**Computed values: volume per atom, elastic constant C11 and Young's modulus of crystals that contain phosphorus**

The table lists the volume per atom, elastic constant C11 and Young's modulus of 7 crystals that contain phosphorus. All values were calculated with MACE-MPA-0 in MACE.

```
crystal,structure,volume per atom (Å³),C11 (GPa),Young's modulus (GPa)
Ga3In2P5,R3m,23.2,123,91.0
AlIn5PN5,P3m1,16.5,158,96.2
FeMoBiP,P3m1,16.7,186,116.1
PbSbPO6,P312,13.4,245,133.0
TiFeP,half-Heusler,13.7,248,118.8
VCoP2,P6_3/mmc,12.3,271,244.5
ZrHf4PC4,R3m,13.6,445,364.4
```

The volume per atom is largest for Ga3In2P5 and smallest for VCoP2. The values are 23.2 Å³ and 12.3 Å³. In most pairs of crystals, the one with the larger volume per atom has the lower Young's modulus. Check FeMoBiP and AlIn5PN5 for yourself. FeMoBiP has the larger volume per atom (16.7 Å³, against 16.5 Å³ for AlIn5PN5), yet its Young's modulus (116.1 GPa) is higher than that of AlIn5PN5 (96.2 GPa). PbSbPO6 and ZrHf4PC4 have nearly the same volume per atom, 13.4 Å³ and 13.6 Å³. Their Young's modulus differs clearly, 133.0 GPa against 364.4 GPa.